The following table contains the mean nearest-neighbour distance, surface energy, work function and density of states near the Fermi level of 9 films that contain silicon. All values are calculated, using PBE in CP2K.

| crystal | crystal structure | film | mean nearest-neighbour distance (Å) | surface energy (J/m²) | work function (eV) | DOS within 0.2 eV of the Fermi level (states/eV per atom) |
|---|---|---|---|---|---|---|
| NiPdSiGe(110) | Pmm2 | 4.6 Å | 2.4518 | 0.762 | 4.573 | 0.311 |
| NiSi(001) | Pnma | 11.0 Å | 2.2825 | 1.871 | 4.452 | 0.394 |
| NiSi2(0001) | CdI2 type | 15.9 Å | 2.3901 | 1.610 | 5.525 | 0.448 |
| WMoSi2Ge2(010) | Amm2 | 9.3 Å | 2.5553 | 1.891 | 4.479 | 0.494 |
| TiIrSi2(010) | P2_1/m | 4.0 Å | 2.5145 | 1.480 | 4.956 | 0.559 |
| CoPdSi2(100) | P2_1 | 4.6 Å | 2.3516 | 0.926 | 4.720 | 0.580 |
| WSiGe(110) | I4mm | 9.2 Å | 2.5594 | 1.924 | 4.415 | 0.609 |
| TiSi(001) | Pnma | 9.9 Å | 2.4714 | 2.442 | 3.989 | 0.857 |
| CoNiSi(100) | Pnma | 9.8 Å | 2.3026 | 2.279 | 4.277 | 1.000 |

There is a general tendency for the surface energy to be lower in crystals whose work function is larger. The tendency does not hold for NiSi2(0001) and NiPdSiGe(110). Although the work function of NiSi2(0001) is larger (5.525 eV, compared with 4.573 eV), its surface energy of 1.610 J/m² is higher than the 0.762 J/m² of NiPdSiGe(110). The highest surface energy in the table belongs to TiSi(001), at 2.442 J/m². The lowest belongs to NiPdSiGe(110), at 0.762 J/m².